# Distance to the site's neighbours and substitution energy for a set of phosphorus-doped crystals

Here we look at 11 phosphorus-doped crystals. For each one, the distance to the site's neighbours and substitution energy were calculated with PBEsol, using GPAW.

```json
[
  {"crystal": "Ca4SiGe", "crystal structure": "P4/mmm", "defect": "P-doped, cell of 24 atoms", "mean distance to neighbours (Å)": 3.07, "substitution energy (eV)": -1.05},
  {"crystal": "Mg2Ge", "crystal structure": "antifluorite", "defect": "P-doped, cell of 24 atoms", "mean distance to neighbours (Å)": 2.78, "substitution energy (eV)": -0.45},
  {"crystal": "GeS", "crystal structure": "R3m", "defect": "P-doped, cell of 32 atoms", "mean distance to neighbours (Å)": 2.60, "substitution energy (eV)": 0.86},
  {"crystal": "ZrSn3S8", "crystal structure": "R-3m", "defect": "P-doped, cell of 24 atoms", "mean distance to neighbours (Å)": 2.57, "substitution energy (eV)": 1.96},
  {"crystal": "Si3Ge12Sn", "crystal structure": "Pm", "defect": "P-doped, cell of 32 atoms", "mean distance to neighbours (Å)": 2.47, "substitution energy (eV)": -0.03},
  {"crystal": "ZrTaC2", "crystal structure": "R-3m", "defect": "P-doped, cell of 28 atoms", "mean distance to neighbours (Å)": 2.44, "substitution energy (eV)": 1.05},
  {"crystal": "Si5Ge9", "crystal structure": "R3m", "defect": "P-doped, cell of 42 atoms", "mean distance to neighbours (Å)": 2.42, "substitution energy (eV)": 0.48},
  {"crystal": "TeSe5", "crystal structure": "C2", "defect": "P-doped, +1.5% biaxial strain in the (010) plane, cell of 36 atoms", "mean distance to neighbours (Å)": 2.39, "substitution energy (eV)": 0.60},
  {"crystal": "SiGe", "crystal structure": "Pmma", "defect": "P-doped, cell of 32 atoms", "mean distance to neighbours (Å)": 2.38, "substitution energy (eV)": 0.38},
  {"crystal": "SiGe3", "crystal structure": "P3m1", "defect": "P-doped, cell of 36 atoms", "mean distance to neighbours (Å)": 2.37, "substitution energy (eV)": 0.32},
  {"crystal": "SiGe2C", "crystal structure": "P3m1", "defect": "P-doped, cell of 36 atoms", "mean distance to neighbours (Å)": 1.86, "substitution energy (eV)": 0.10}
]
```

Knowing the substitution energy of a crystal in this table tells us little about its distance to the site's neighbours. The distance to the site's neighbours ranges from 1.86 Å for P-doped SiGe2C up to 3.07 Å for P-doped Ca4SiGe.

Each defect is neutral, and its energy is given for atoms exchanged with the pure elements.